This table shows the outward shift of the neighbours and maximum shift of a host atom of 7 point defects in crystals that contain antimony. None of the values is measured: all were calculated in the unnamed plane-wave code with PBEsol.

| crystal | crystal structure | defect | mean outward shift of neighbours (Å) | max. shift of a host atom (Å) |
|---|---|---|---|---|
| Al2SbAs | P3m1 | Al-on-As antisite (site 2 of 3), cell of 48 atoms | 0.057 | 0.07 |
| Al4GaSbAs4 | R3m | Ga-on-As antisite (site 3 of 4), cell of 40 atoms | -0.005 | 0.08 |
| LaScSb | I4/mmm | Sb vacancy, cell of 29 atoms | -0.007 | 0.04 |
| AlGaInSb2P | C222_1 | P vacancy, cell of 23 atoms | -0.109 | 0.92 |
| Sb4Te3S3 | – | Sb vacancy (next to 1 S and 5 Te), sheet, cell of 19 atoms | -0.149 | 0.98 |
| GaIn3Sb4 | I-42m | Ga vacancy, cell of 39 atoms | -0.411 | 0.41 |
| Al3In4Sb7 | Cm | Sb vacancy (site 3 of 7), cell of 41 atoms | -0.657 | 2.96 |

The maximum shift of a host atom and the outward shift of the neighbours tend to move in opposite directions: where the maximum shift of a host atom is larger, the outward shift of the neighbours is mostly smaller. An exception is the Al-on-As antisite in Al2SbAs. Its maximum shift of a host atom (0.07 Å) is larger than that of the Sb vacancy in LaScSb (0.04 Å), while its outward shift of the neighbours (0.057 Å) is larger than that of the Sb vacancy in LaScSb (-0.007 Å). Among the crystals in the table, the Sb vacancy in Al3In4Sb7 has the largest maximum shift of a host atom (2.96 Å), and the Sb vacancy in LaScSb has the smallest maximum shift of a host atom (0.04 Å).